Films with (110) faces, minimum direct gap, ionisation energy and electron affinity from calculation

This table gives minimum direct gap, ionisation energy and electron affinity for 14 films with (110) faces, all values calculated with PBE0@PBE in GPAW. The calculations use structures relaxed earlier with PBEsol.

| crystal | crystal structure | film | minimum direct gap (eV) | ionisation energy (eV) | electron affinity (eV) |
|---|---|---|---|---|---|
| C(110) | diamond | 5.0 Å, H-capped | 3.840 | 4.45 | 0.6 |
| RbBr(110) | CsCl type | 14.4 Å | 5.612 | 6.51 | 0.9 |
| BaS(110) | rock salt | 9.1 Å | 3.939 | 4.96 | 1.1 |
| Na2BrCl(110) | P4/mmm | 11.5 Å | 6.616 | 7.89 | 1.3 |
| ZrHfO4(110) | I4_1/a | 5.4 Å | 5.495 | 6.82 | 1.3 |
| MgSiN2(110) | I-42d | 8.1 Å | 4.719 | 6.62 | 2.1 |
| MgO(110) | rock salt | 4.5 Å | 3.602 | 6.13 | 2.5 |
| ZnTe(110) | zinc blende | 8.6 Å | 3.451 | 6.07 | 2.6 |
| SiC(110) | zinc blende | 15.4 Å, H-capped | 3.271 | 6.04 | 2.8 |
| ZnS(110) | zinc blende | 17.0 Å | 4.262 | 7.26 | 3.0 |
| GaAlN2(110) | P4/mmm | 6.2 Å | 3.181 | 5.40 | 3.1 |
| CdS(110) | zinc blende | 4.2 Å | 3.765 | 6.98 | 3.2 |
| Al2GaN3(110) | – | 9 Å, Ga at the surface | 2.195 | 5.78 | 3.6 |
| ZnSe2(110) | Pa-3 | 8.8 Å | 2.611 | 6.16 | 3.6 |

For the 3 crystals that contain zinc, the mean electron affinity is 3.1 eV, against 2.0 eV for the others. The minimum direct gap broadly runs against the electron affinity: crystals whose electron affinity is larger mostly have a smaller minimum direct gap. Although the electron affinity of Na2BrCl(110) is larger than that of C(110) (1.3 eV against 0.6 eV), its minimum direct gap is larger (6.616 eV against 3.840 eV). A second deviation occurs between ZnS(110) and MgO(110), where the larger electron affinity belongs to ZnS(110) (3.0 eV against 2.5 eV) but the minimum direct gap of ZnS(110), 4.262 eV, is larger than that of MgO(110), 3.602 eV.